For 8 crystals that contain oxygen, the table reports the band gaps. These are calculated values: the unnamed code was used with LDA throughout. The column with the mean atomic mass is derived from the formula of each crystal rather than calculated.

```
crystal           mean atomic mass (u)  band gap (eV)
Ag3O (P-31m)                        85           0.00
SrTaNO2 (Pmc2_1)                    63           1.00
HgO (P3_221)                       108           1.35
SrLaAlO4 (I4mm)                     45           2.94
HfO2 (P4_2/mnm)                     70           3.88
LaScO3 (Pnma)                       46           3.90
LaNbO4 (I4_1/a)                     49           4.12
SiO2 (R-3m)                         20           5.80
```

The largest band gap in the table belongs to SiO2, at 5.80 eV. The smallest belongs to Ag3O, at 0.00 eV. In most cases, a crystal whose band gap is larger has a mean atomic mass that is lower, although there are exceptions. LaNbO4 and SrLaAlO4 go against this tendency. The band gap of LaNbO4 (4.12 eV) is larger than that of SrLaAlO4 (2.94 eV), yet its mean atomic mass (49 u) is higher than the mean atomic mass of SrLaAlO4 (45 u).

Measured band gaps are usually larger than those calculated with LDA.